The table below holds the electron affinity, band gap and ionisation energy for 9 sheets that contain arsenic. All values are computed with HSE06@PBE in GPAW 26.7.0. Before these calculations, the crystal structures were relaxed with PBE+D3(BJ).

```
crystal            form  electron affinity (eV)  band gap (eV)  ionisation energy (eV)
As2Te3         4 layers                   4.176           0.73                    4.90
SbAsTe2Se  single layer                   3.908           1.05                    4.96
As2Se3         3 layers                   3.791           1.67                    5.46
As4Se3S3   single layer                   4.176           1.45                    5.62
CaAsTe3        2 layers                   4.495           1.41                    5.90
GeAsSe         2 layers                   3.657           2.45                    6.11
AsPS3          4 layers                   3.627           2.57                    6.19
BiAsN2F2   single layer                   3.369           3.32                    6.69
AsPO4          3 layers                   4.172           5.87                   10.04
```

Most crystals with a higher ionisation energy also come out with a larger band gap. Against this tendency, the band gap of CaAsTe3 (1.41 eV) is smaller than that of As2Se3 (1.67 eV), although CaAsTe3 has a higher ionisation energy (5.90 eV against 5.46 eV). I find the largest band gap for AsPO4 (5.87 eV) and the smallest band gap for As2Te3 (0.73 eV).